**Crystals that contain sulfur: calculated density, bulk modulus and Young's modulus**

We compute the density, bulk modulus and Young's modulus of 8 crystals that contain sulfur with PET-MAD-S 1.6+D3(BJ), using UPET 0.3.1, and collect the results in the table below. The mean atomic mass does not come from the calculations but follows directly from the formula.

\begin{tabular}{lrrrr}
\hline
crystal & density (g/cm³) & mean atomic mass (u) & bulk modulus (GPa) & Young's modulus (GPa) \\
\hline
W2Mo2Te5S3 (Pm) & 7.765 & 107.81 & 35 & 58 \\
ZnCd3Te3S (R3m) & 5.611 & 102.18 & 46 & 40 \\
Sn4Te3SeS4 (P3m1) & 5.483 & 88.74 & 31 & 38 \\
In2SeS (Pmn2\_1) & 5.603 & 85.17 & 33 & 52 \\
ZnHgS2 (P3m1) & 6.153 & 82.52 & 65 & 54 \\
Zr4Hf3SnS16 (C2/m) & 4.671 & 63.83 & 37 & 58 \\
NbReMo2S8 (Imm2) & 5.571 & 60.62 & 58 & 99 \\
Si2SeS3 (Cm) & 2.508 & 38.55 & 16 & 19 \\
\hline
\end{tabular}

A higher bulk modulus mostly goes with a higher Young's modulus in this set. Compared with W2Mo2Te5S3, ZnCd3Te3S has a higher bulk modulus (46 GPa against 35 GPa), yet a lower Young's modulus (40 GPa against 58 GPa), contrary to the trend. Averaged over the 3 crystals that contain selenium, the Young's modulus is 36 GPa. The other crystals give a mean of 62 GPa. The Young's modulus ranges from 19 GPa for Si2SeS3 to 99 GPa for NbReMo2S8.